## Results for crystals of three elements: effective hole mass, minimum direct gap and effective electron mass

We calculated the effective hole mass, minimum direct gap and effective electron mass of 12 crystals of three elements with GLLB-SC, using GPAW 26.7.0, and collected the results in this table. The structures used here come from an earlier relaxation with PBE. The mean atomic mass column comes straight from the chemical formula, not from the calculations.

| crystal | mean atomic mass (u) | hole mass (mₑ) | minimum direct gap (eV) | electron mass (mₑ) |
|---|---|---|---|---|
| Ge2SeS (Pmm2) | 64.1 | 0.1 | 0.328 | 0.13 |
| ZnSn5Se6 (R3) | 94.4 | 0.3 | 1.165 | 0.55 |
| InTlTe2 (I4/mcm) | 143.6 | 0.5 | 1.501 | 0.19 |
| Tl3BrF2 (P-6m2) | 121.8 | 0.5 | 3.938 | 0.50 |
| In2SeS (Pmn2_1) | 85.2 | 0.8 | 2.394 | 0.35 |
| InPS4 (I-4) | 45.7 | 1.0 | 4.128 | 0.48 |
| CaCN2 (R-3m) | 20.0 | 1.1 | 7.367 | 0.61 |
| Si3GeO8 (P2/m) | 23.7 | 1.5 | 5.946 | 0.50 |
| GeSnO4 (P-42_1m) | 42.6 | 2.2 | 2.458 | 0.23 |
| Si3GeO8 (C2) | 23.7 | 2.9 | 8.074 | 0.71 |
| MoTeBr (F-43m) | 101.2 | 3.4 | 1.024 | 0.87 |
| MgCO3 (R-3c) | 16.9 | 3.6 | 8.906 | 1.76 |

The effective hole mass and the effective electron mass mostly move together, so a larger effective hole mass usually means a larger effective electron mass. Compare GeSnO4 with ZnSn5Se6. Although the effective hole mass of GeSnO4 is larger (2.2 mₑ against 0.3 mₑ), its effective electron mass is smaller, at 0.23 mₑ against 0.55 mₑ. The largest effective electron mass in the table belongs to MgCO3, at 1.76 mₑ, and the smallest effective electron mass belongs to Ge2SeS, at 0.13 mₑ.